Calculated minimum direct gap and electron affinity of sheets that contain tungsten

The table lists the minimum direct gap and electron affinity of 7 sheets that contain tungsten, all calculated with r2SCAN in GPAW 26.7.0. Structural relaxation had been done beforehand with rev-vdW-DF2.

<table>
<tr><th>crystal</th><th>form</th><th>minimum direct gap (eV)</th><th>electron affinity (eV)</th></tr>
<tr><td>WTeSe</td><td>4 layers</td><td>0.829</td><td>3.2</td></tr>
<tr><td>WMoTe4</td><td>single layer</td><td>1.200</td><td>3.7</td></tr>
<tr><td>WTe2</td><td>turned 180°, Te over a hollow</td><td>1.205</td><td>3.6</td></tr>
<tr><td>WMoTe2Se2</td><td>single layer</td><td>1.378</td><td>3.7</td></tr>
<tr><td>WSe2</td><td>parallel, Se over Se</td><td>1.727</td><td>3.6</td></tr>
<tr><td>WO2</td><td>turned 180°, O over a hollow</td><td>1.871</td><td>5.1</td></tr>
<tr><td>WS2</td><td>single layer</td><td>2.018</td><td>3.9</td></tr>
</table>

In most cases, a larger electron affinity went with a larger minimum direct gap. WMoTe4 and WSe2 went against this. With an electron affinity of 3.7 eV, WMoTe4 exceeded WSe2, at 3.6 eV, yet the minimum direct gap of WMoTe4 was 1.200 eV and thus smaller than the 1.727 eV of WSe2. The 4 crystals that contain tellurium had a mean electron affinity of 3.6 eV, the others one of 4.2 eV.